Electron affinity and ionisation energy computed for films with (100) faces that contain sulfur

For 8 films with (100) faces that contain sulfur, the table gives the electron affinity and ionisation energy as calculated in CP2K at the LDA level. Before the calculations, each structure was relaxed using PBEsol.

| crystal | crystal structure | film | electron affinity (eV) | ionisation energy (eV) |
|---|---|---|---|---|
| CdSO4(100) | Pmn2_1 | 6.5 Å | 5.067 | 7.93 |
| Zr3S2O4(100) | – | 8 Å, S at the surface | 5.511 | 6.72 |
| Zn5Se2S3(100) | C2 | 4.3 Å | 4.063 | 6.11 |
| Ag2GeS3(100) | Cmc2_1 | 5.8 Å | 4.480 | 5.85 |
| Ag2S(100) | Cmcm | 9.3 Å | 4.555 | 5.85 |
| Zn5TeSeS3(100) | Imm2 | 7.9 Å | 3.767 | 5.25 |
| GaInTeS(100) | Pmn2_1 | 6.1 Å | 4.954 | 5.23 |
| Cs2S3(100) | Cmc2_1 | 7.6 Å | 2.709 | 4.26 |

There is a tendency for the ionisation energy to be higher when the electron affinity is larger. GaInTeS(100) and Zn5Se2S3(100) go against this tendency. GaInTeS(100) has the larger electron affinity (4.954 eV against 4.063 eV), yet its ionisation energy is lower: 5.23 eV against 6.11 eV. The ionisation energy is highest for CdSO4(100), at 7.93 eV, and lowest for Cs2S3(100), at 4.26 eV.